Calculated surface energy, density of states near the Fermi level and work function for films that contain niobium

Using Quantum ESPRESSO and PBEsol, the surface energy, density of states near the Fermi level and work function were calculated for 9 films that contain niobium, as listed in the table below.

```
crystal        crystal structure    film  surface energy (J/m²)  DOS within 0.2 eV of the Fermi level (states/eV per atom)  work function (eV)
HfNbO4(100)                I-4m2   4.0 Å                    0.8                                                       0.41                 3.5
TiNbC2(10-10)               R-3m   3.6 Å                    3.1                                                       0.39                 3.7
NbVCO(11-20)                 R3m   6.1 Å                    2.6                                                       0.61                 3.7
TaNbN(100)                P4/nmm   7.8 Å                    2.7                                                       0.75                 3.7
NbC(110)             zinc blende   8.5 Å                    2.2                                                       0.44                 4.0
Ta2NbGe6(001)               C222  20.3 Å                    2.0                                                       0.57                 4.4
NbW(010)                    Cmme   4.5 Å                    3.0                                                       1.24                 4.6
TiNbRu2(110)             Heusler   6.6 Å                    2.5                                                       0.74                 4.6
NbW2Mo2(010)                Fmmm   9.0 Å                    3.2                                                       0.78                 4.6
```

Of all the crystals listed, NbW(010) comes out with the highest density of states near the Fermi level (1.24 states/eV per atom), while TiNbC2(10-10) has the lowest (0.39 states/eV per atom). A higher density of states near the Fermi level tends to come with a larger work function in this table.

TaNbN(100) and Ta2NbGe6(001) go against this: TaNbN(100) has a density of states near the Fermi level of 0.75 states/eV per atom and Ta2NbGe6(001) one of 0.57 states/eV per atom, but the work function is 3.7 eV for TaNbN(100) and 4.4 eV for Ta2NbGe6(001), so that of TaNbN(100) is smaller. Take TaNbN(100) and TiNbRu2(110): their density of states near the Fermi level hardly differs (0.75 states/eV per atom versus 0.74 states/eV per atom), yet their work function is 3.7 eV and 4.6 eV. The 3 crystals that contain carbon have a mean density of states near the Fermi level of 0.48 states/eV per atom, the others one of 0.75 states/eV per atom.